The table covers 12 crystals of two elements. Its columns give the density and volume per atom, computed with vdW-DF-cx in SIESTA 5.4.2. The mean atomic mass is not a calculated result. It follows directly from the formula.

| crystal | density (g/cm³) | mean atomic mass (u) | volume per atom (Å³) |
|---|---|---|---|
| K2Se (antifluorite) | 2.308 | 52 | 37.7 |
| SbAs (R3m) | 6.151 | 98 | 26.6 |
| KF (rock salt) | 2.529 | 29 | 19.1 |
| PtTe2 (CdI2 type) | 9.922 | 150 | 25.1 |
| TaS2 (P6_3/mmc) | 7.376 | 82 | 18.4 |
| CdS (wurtzite) | 4.775 | 72 | 25.1 |
| CaF2 (fluorite) | 3.182 | 26 | 13.6 |
| FeI2 (CdI2 type) | 5.709 | 103 | 30.0 |
| BaC2 (R-3m) | 4.710 | 54 | 19.0 |
| KCl (rock salt) | 1.987 | 37 | 31.2 |
| BeTe (zinc blende) | 5.050 | 68 | 22.5 |
| TlS (rock salt) | 8.075 | 118 | 24.3 |

K2Se has the largest volume per atom in the table, at 37.7 Å³. CaF2 has the smallest volume per atom, at 13.6 Å³. Knowing the mean atomic mass of a crystal here does not help to guess its volume per atom. Split the table in two. The 3 crystals that contain potassium have a mean volume per atom of 29.3 Å³. The others have a mean of 22.7 Å³.